**The minimum optical phonon frequency and formation energy of crystals that contain copper**

The table below holds the minimum optical phonon frequency and formation energy of 12 crystals that contain copper, obtained from MACE-MPA-0 calculations performed in MACE 0.3.16.

```
crystal,structure,min. optical phonon at Γ (cm⁻¹),formation energy (eV/atom)
MnZnAlCu,P4mm,130.91,-0.16
Co2NiCu,Cm,127.24,0.08
AlCo2Cu,C2/c,98.11,-0.11
NiCu2Ir,Pmm2,95.14,0.08
CoCu2Pt,P2/m,78.12,-0.01
FeCuRe2,Pmm2,61.50,0.23
Al2InCuO4,P-6m2,61.42,-2.21
Lu2CuO4,I4/mmm,41.83,-2.87
ScInCu2S4,P222_1,38.61,-0.81
In2Cu3Au,P-6m2,-43.63,0.08
InCu4Ag,P-6m2,-70.20,0.12
InCuSnO4,Pmc2_1,-165.85,-1.28
```

At the extremes of formation energy lie FeCuRe2, with 0.23 eV/atom, and Lu2CuO4, with -2.87 eV/atom. The minimum optical phonon frequency and the formation energy show no clear relation in this table. The minimum optical phonon frequency of FeCuRe2, 61.50 cm⁻¹, is close to that of Al2InCuO4, 61.42 cm⁻¹. Their formation energies, 0.23 eV/atom and -2.21 eV/atom, are not. Crystals that contain oxygen, 3 in number, average -2.12 eV/atom in formation energy, while the rest average -0.06 eV/atom.

Imaginary phonon frequencies are listed as negative values. Their presence means the structure is not stable in this form.